The table lists the formation energy and volume per atom of 13 crystals of four elements, calculated with PBE in VASP. The mean atomic mass is not a result of the calculations. It follows from the chemical formula.

```
crystal       structure  mean atomic mass (u)  formation energy (eV/atom)  volume per atom (Å³)
YScAl2O6            R32                  28.4                       -3.23                  10.0
K2Hg3Ge2Te8          C2                 123.1                       -0.32                  38.9
Nb3As3IBr2           Cm                  87.8                       -0.34                  23.9
Al4In4Bi3As5       Imm2                  98.0                       -0.15                  29.9
Li2IrReO6           R-3                  48.8                       -1.50                  10.2
Li3MnNi3O8         R-3m                  25.3                       -1.38                   9.2
Ta2NbVO8           Cmm2                  52.8                       -2.62                  11.7
BaCaSn2O6         Fm-3m                  51.1                       -2.12                  14.0
Ca4CSI2            C2/m                  57.3                       -1.18                  27.0
TaNb4CN4          P-6m2                  62.1                       -1.00                  11.0
RbKNb2O6           Pma2                  40.6                       -2.54                  16.3
In2CuAgSe4         Aem2                  89.6                       -0.40                  27.3
NbV2BC2            P3m1                  38.3                       -0.47                  10.1
```

- Where the mean atomic mass is higher, the formation energy is mostly higher too.
- Contrary to this tendency, the formation energy of Ta2NbVO8 (-2.62 eV/atom) is lower than that of Li3MnNi3O8 (-1.38 eV/atom), even though the mean atomic mass of Ta2NbVO8 (52.8 u) is higher than that of Li3MnNi3O8 (25.3 u).
- Another exception concerns BaCaSn2O6 and NbV2BC2. The mean atomic mass of BaCaSn2O6, 51.1 u, is higher than that of NbV2BC2, 38.3 u, yet the formation energy of BaCaSn2O6, -2.12 eV/atom, is lower than that of NbV2BC2, -0.47 eV/atom.
- The formation energy is highest for Al4In4Bi3As5, at -0.15 eV/atom, and lowest for YScAl2O6, at -3.23 eV/atom.
- Among the crystals, the 6 that contain oxygen average -2.23 eV/atom in formation energy, against -0.55 eV/atom for the remainder.